## How crystals that contain tungsten compare in Young's modulus, density and Debye temperature

The Young's modulus, density and Debye temperature shown for these 13 crystals that contain tungsten are calculated values, obtained with SevenNet-l3i5 in SevenNet 0.13.0.

```
crystal     structure  Young's modulus (GPa)  density (g/cm³)  elastic Debye temperature (K)
BaCaW2S6       P4/mmm                     66             5.53                          248.5
SrCaWMoO8         I-4                     72             5.12                          316.4
Ba2ZnWO6        Fm-3m                    119             7.31                          340.9
WSeO6            P4mm                    130             5.49                          427.1
W3GeSn2O15         Cm                    132             6.85                          383.8
TaW              Cmmm                    164            17.71                          238.2
In3WMo2O12       C2/m                    167             6.63                          439.5
WMoSi2Ge2          Cm                    221             9.17                          413.5
Ta2W2Si7Ge       Imm2                    239             9.57                          423.5
WMo3Si8          C2/m                    247             7.07                          510.1
W3MoSi7Ge          Cm                    248             9.11                          446.3
ZrVWC2            R3m                    248             9.31                          457.3
W2MoC3             Cm                    456            13.09                          554.4
```

The highest Young's modulus in the table belongs to W2MoC3, at 456 GPa, and the lowest Young's modulus to BaCaW2S6, at 66 GPa. As a rule, though not without exceptions, the Young's modulus is higher where the Debye temperature is higher.

One pair that goes against it is Ba2ZnWO6 and TaW. Although Ba2ZnWO6 has the higher Debye temperature, 340.9 K compared with 238.2 K, its Young's modulus of 119 GPa is lower than the 164 GPa of TaW. A mean Young's modulus of 124 GPa for the 5 crystals that contain oxygen stands against 236 GPa for all the others. Some of the crystals in this list exist only on paper, and calculations of this kind do not reveal which of them can be made.